### Listing of lattice parameter c and maximum atomic spin moment for crystals of space group Cmmm that contain europium

The lattice parameter c and maximum atomic spin moment of 7 crystals of space group Cmmm that contain europium follow, all computed in VASP with PBEsol.

| crystal | c (Å) | max. spin moment of an atom (μB) |
|---|---|---|
| EuCd2Ag3 | 4.6633 | 6.58 |
| EuAg4Au | 4.5843 | 6.59 |
| SrEu | 6.3605 | 6.72 |
| Li2EuAg3 | 4.5066 | 6.59 |
| EuAg3Hg2 | 4.6504 | 6.60 |
| EuAg3Au2 | 4.5804 | 6.58 |
| Ba3EuSi8 | 7.0093 | 6.52 |

Of all entries, Ba3EuSi8 has the largest lattice parameter c, 7.0093 Å, and Li2EuAg3 the smallest, 4.5066 Å. Sorted by lattice parameter c, the crystals show no clear pattern in maximum atomic spin moment.